Defect formation energy and maximum gap near the Fermi level of point defects in crystals that contain silicon

For this report, 11 point defects in crystals that contain silicon were studied. Their defect formation energy and maximum gap near the Fermi level, as calculated with PBE in VASP 6.6.1, are shown in the table.

| crystal | crystal structure | defect | defect formation energy (eV) | max. gap near the Fermi level (eV) |
|---|---|---|---|---|
| TiSi2O6 | C2 | Si-on-Ti antisite, cell of 36 atoms | 0.869 | 4.090 |
| Si2GeO6 | C2 | O interstitial, cell of 37 atoms | 1.942 | 3.774 |
| YScSi2O7 | C2 | O interstitial, cell of 34 atoms | 1.735 | 3.367 |
| Si2GeN4 | R3m | Si-on-Ge antisite (6-fold site), cell of 28 atoms | -2.790 | 2.880 |
| SiGeO4 | Cmmm | Si-on-Ge antisite, cell of 24 atoms | -2.943 | 2.771 |
| ScInSiGeO7 | P1 | O interstitial, cell of 34 atoms | 1.542 | 2.638 |
| In2SiGeO7 | Cm | O vacancy (site 2 of 5), cell of 32 atoms | 3.222 | 2.010 |
| SiGe3S8 | C2 | S vacancy (site 3 of 4), cell of 23 atoms | 1.565 | 1.137 |
| TiSi2C3 | I-4m2 | C-on-Si antisite, cell of 54 atoms | 4.035 | 0.790 |
| Si11Ge | Pmm2 | H interstitial, cell of 25 atoms | 1.416 | 0.365 |
| Si11Ge5 | Pm | Si-on-Ge antisite (site 2 of 5), cell of 32 atoms | -0.080 | 0.283 |

Knowing the defect formation energy of a crystal here does not say much about its maximum gap near the Fermi level. Among these crystals, the defect formation energy is highest for the C-on-Si antisite in TiSi2C3 (4.035 eV) and lowest for the Si-on-Ge antisite in SiGeO4 (-2.943 eV).